Crystals that contain molybdenum compared by Grüneisen parameter, bulk modulus, linear thermal expansion coefficient at 300 K and Poisson's ratio

We start from 10 crystals that contain molybdenum. For each of them the table gives the Grüneisen parameter, bulk modulus, linear thermal expansion coefficient at 300 K and Poisson's ratio, calculated at the PET-OMAD-S level with UPET 0.3.1.

```
crystal     structure  Grüneisen parameter at 300 K  bulk modulus (GPa)  linear thermal expansion at 300 K (×10⁻⁶/K)  Poisson's ratio
NiMo3      Cu3Au type                          3.38                 256                                           12            0.389
TiNbMo2          Cmmm                          1.55                 185                                            7            0.380
TiMo3            Cmmm                          1.54                 210                                            6            0.354
BaMo2PbO8         I-4                          1.54                  65                                           17            0.353
NbMo3          P4/mmm                          1.55                 230                                            5            0.344
WMo2           I4/mmm                          1.74                 272                                            5            0.332
AlMo             Cmmm                          1.77                 186                                            8            0.315
Mo3Ge           Pm-3n                          1.72                 234                                            6            0.278
AlMo3           Pm-3n                          1.66                 227                                            6            0.255
Al5Mo          P6_322                          1.65                 127                                           10            0.205
```

The Poisson's ratio does not follow the linear thermal expansion coefficient at 300 K in any recognisable way in this set. Of the crystals in the table, NiMo3 has the highest Poisson's ratio, 0.389, and Al5Mo has the lowest, 0.205.